The density and volume per atom of crystals of space group Pmm2

Calculations with SevenNet-l3i5 in SevenNet gave the density and volume per atom of 12 crystals of space group Pmm2. These values are collected in the table. The mean atomic mass was worked out from the formula. The calculations did not produce it.

```
crystal     mean atomic mass (u)  density (g/cm³)  volume per atom (Å³)
Hf2TiGeO8                   50.5              7.7                 10.87
MgCrPCl                     35.7              2.6                 22.91
AlGaPN                      35.4              3.9                 15.19
Si2GeSn                     61.9              4.2                 24.47
Ca3SbP                      54.6              2.6                 34.81
Co6PdIr                     81.5             11.1                 12.20
TiAlCoCu                    49.3              6.2                 13.19
Na4Mg2SeS3                  31.6              2.0                 26.06
Zr2HfAlN4                   55.5              8.1                 11.38
Si4Ge3Sn                    56.1              4.0                 23.19
Sc2AlInN4                   36.0              5.3                 11.28
Hf2TiTaO8                   59.5              9.0                 10.93
```

- In volume per atom, Ca3SbP leads the table with 34.81 Å³. Hf2TiGeO8 comes last with 10.87 Å³.
- Crystals with a larger volume per atom mostly have a lower density.
- Co6PdIr and Hf2TiGeO8 break the tendency. With 12.20 Å³, the volume per atom of Co6PdIr is larger than the 10.87 Å³ of Hf2TiGeO8. Its density, 11.1 g/cm³, is higher than the 7.7 g/cm³ of Hf2TiGeO8.
- Co6PdIr is denser than Hf2TiGeO8 despite its larger volume per atom. The explanation lies in the atoms. Those of Co6PdIr average 81.5 u. Those of Hf2TiGeO8 average 50.5 u. Since density is mass per atom over volume per atom, this settles it.
- The mean volume per atom is 11.06 Å³ for the 3 crystals that contain hafnium. It is 20.37 Å³ for the remaining ones.